### Computed density of states near the Fermi level and Fermi velocity for crystals of two elements

For 17 crystals of two elements, the density of states near the Fermi level and Fermi velocity were calculated with revPBE in SIESTA 5.4.2. The values are collected in the following table. The geometries had been optimized with PBEsol prior to the calculations reported here. The column with the mean atomic mass is derived from the formula and not from any calculation.

| crystal | structure | mean atomic mass (u) | DOS within 0.2 eV of the Fermi level (states/eV per atom) | mean Fermi velocity (×10⁵ m/s) |
|---|---|---|---|---|
| TaAg3 | Cu3Au type | 126.14 | 1.782 | 2.206 |
| FeCo | WC type | 57.39 | 1.703 | 2.585 |
| TaW3 | Cu3Au type | 183.12 | 1.362 | 3.551 |
| TiRu3 | I4/mmm | 87.77 | 1.193 | 3.479 |
| HfTi3 | Imm2 | 80.52 | 1.021 | 2.723 |
| LaZn | CsCl type | 102.14 | 0.954 | 4.494 |
| FePd | WC type | 81.13 | 0.913 | 3.499 |
| ScAg | CsCl type | 76.41 | 0.814 | 4.496 |
| MnPd | CsCl type | 80.68 | 0.514 | 6.490 |
| NiCu3 | P-6m2 | 62.33 | 0.508 | 5.468 |
| TaNi3 | I4/mmm | 89.26 | 0.377 | 4.344 |
| WP | WC type | 107.41 | 0.372 | 6.968 |
| ZrN | NiAs type | 52.62 | 0.356 | 4.747 |
| NiSi2 | fluorite | 38.29 | 0.291 | 6.722 |
| NiB | Cmcm | 34.75 | 0.288 | 4.710 |
| MgCu3 | R-3m | 53.74 | 0.286 | 10.292 |
| ScBi | rock salt | 126.97 | 0.192 | 6.468 |

With 10.292 ×10⁵ m/s, the Fermi velocity of MgCu3 is the highest in the table. That of TaAg3, 2.206 ×10⁵ m/s, is the lowest. The table shows a tendency for the density of states near the Fermi level to be lower in crystals whose Fermi velocity is higher. MnPd and NiB run against this tendency. MnPd has the higher Fermi velocity of the two (6.490 ×10⁵ m/s and 4.710 ×10⁵ m/s), while its density of states near the Fermi level is higher (0.514 states/eV per atom and 0.288 states/eV per atom). Splitting the table by whether the crystals contain tantalum gives a mean Fermi velocity of 3.367 ×10⁵ m/s for those 3 and 5.224 ×10⁵ m/s for the rest.